The volumes per atom given here for 9 crystals of space group Imm2 are computed values. They come from GFN1-xTB calculations carried out with tblite. The mean atomic mass is not a calculated result. It follows directly from the chemical formula.

| crystal | volume per atom (Å³) | mean atomic mass (u) |
|---|---|---|
| In3AsP2 | 27.017 | 80.22 |
| Si7Ge3Sn4 | 25.190 | 63.52 |
| Si5Ge10Sn | 23.980 | 61.59 |
| Ga3AsP2 | 22.928 | 57.67 |
| Al3AsP2 | 21.419 | 36.30 |
| Ge5C | 20.040 | 62.53 |
| B3SbN4 | 13.383 | 26.28 |
| B5As2P3 | 12.386 | 29.68 |
| HfTi4C2N3 | 9.751 | 43.60 |

There is a tendency for volume per atom and mean atomic mass to move in the same direction. Crystals with a larger volume per atom mostly show a higher mean atomic mass. Compare Ga3AsP2 with Ge5C. The volume per atom is 22.928 Å³ for Ga3AsP2 and 20.040 Å³ for Ge5C. The mean atomic mass, however, is 57.67 u for Ga3AsP2 and 62.53 u for Ge5C, so that of Ga3AsP2 is lower. The tendency also fails for B3SbN4 compared with HfTi4C2N3. The volume per atom is 13.383 Å³ for B3SbN4 and 9.751 Å³ for HfTi4C2N3, so B3SbN4 has the larger volume per atom. The mean atomic mass is 26.28 u for B3SbN4 and 43.60 u for HfTi4C2N3, so that of B3SbN4 is lower. For Al3AsP2 21.419 Å³, Ga3AsP2 22.928 Å³, In3AsP2 27.017 Å³, the volume per atom increases monotonically. The only change along the series is one element descending its group. The volume per atom of In3AsP2 is the largest in this set, at 27.017 Å³. At the other end, HfTi4C2N3 has a volume per atom of 9.751 Å³.